Crystals that contain nickel and their shear modulus and formation energy

Below you will find 6 crystals that contain nickel. Their shear modulus and formation energy were computed with SevenNet-0 in SevenNet.

| crystal | structure | shear modulus (GPa) | formation energy (eV/atom) |
|---|---|---|---|
| Ni2PtRh2Ru | C2/m | 64.17 | 0.0414 |
| GaNiPt6 | P4/mmm | 45.09 | −0.2457 |
| Mn3Ni2Pt3 | P4mm | 36.74 | −0.1123 |
| Fe2Ni2PdPt3 | Pmm2 | 58.37 | −0.0870 |
| NiPdSn2 | P-3m1 | 17.38 | −0.4032 |
| FeNi6Pt | Cmmm | 55.67 | −0.0092 |

If you compare pairs of crystals, the one with the higher formation energy mostly also has the higher shear modulus. Compare Mn3Ni2Pt3 with GaNiPt6: Mn3Ni2Pt3 has a higher formation energy (−0.1123 eV/atom versus −0.2457 eV/atom), and still its shear modulus of 36.74 GPa is lower than the 45.09 GPa of GaNiPt6. Among these crystals, Ni2PtRh2Ru has the highest shear modulus (64.17 GPa) and NiPdSn2 the lowest (17.38 GPa).